## Minimum optical phonon frequency, elastic constant C13 and elastic constant C11 of crystals of space group P-6m2

The minimum optical phonon frequency, elastic constant C13 and elastic constant C11 reported here for 11 crystals of space group P-6m2 are calculated values. I obtained them with PET-OMat-S, as implemented in UPET, and list them in the table.

<table>
<tr><th>crystal</th><th>min. optical phonon at Γ (cm⁻¹)</th><th>C13 (GPa)</th><th>C11 (GPa)</th></tr>
<tr><td>Ni2CuSn</td><td>132.94</td><td>100.40</td><td>122.9</td></tr>
<tr><td>TaMoB4</td><td>102.17</td><td>189.02</td><td>532.3</td></tr>
<tr><td>Mn2CoRuGe2</td><td>36.58</td><td>69.17</td><td>252.0</td></tr>
<tr><td>CaYMg4</td><td>72.92</td><td>21.37</td><td>63.9</td></tr>
<tr><td>Na2Be3S4</td><td>53.64</td><td>7.96</td><td>118.6</td></tr>
<tr><td>Ta2WCN2</td><td>106.71</td><td>190.79</td><td>598.1</td></tr>
<tr><td>Sc2TlBi3</td><td>42.64</td><td>26.46</td><td>40.7</td></tr>
<tr><td>HfNbC2</td><td>99.09</td><td>104.37</td><td>405.4</td></tr>
<tr><td>TiTaCo6</td><td>100.05</td><td>124.27</td><td>341.8</td></tr>
<tr><td>Cr3Fe3Ge2</td><td>94.17</td><td>71.61</td><td>222.1</td></tr>
<tr><td>TiNiPd2Ge2</td><td>-42.46</td><td>74.53</td><td>145.3</td></tr>
</table>

Crystals with a higher elastic constant C13 tend to have a higher minimum optical phonon frequency as well, although the trend is not strict. This does not hold for TiNiPd2Ge2 and CaYMg4. Although TiNiPd2Ge2 has the higher elastic constant C13 (74.53 GPa against 21.37 GPa), its minimum optical phonon frequency (-42.46 cm⁻¹) is lower than that of CaYMg4 (72.92 cm⁻¹). I also find the opposite behaviour for TaMoB4 and Ni2CuSn, where the higher elastic constant C13 belongs to TaMoB4 (189.02 GPa, compared with 100.40 GPa for Ni2CuSn) but the minimum optical phonon frequency of TaMoB4, 102.17 cm⁻¹, is lower than the 132.94 cm⁻¹ obtained for Ni2CuSn. I follow the usual convention of reporting imaginary phonon frequencies as negative values. A structure with such a frequency is not stable in this form.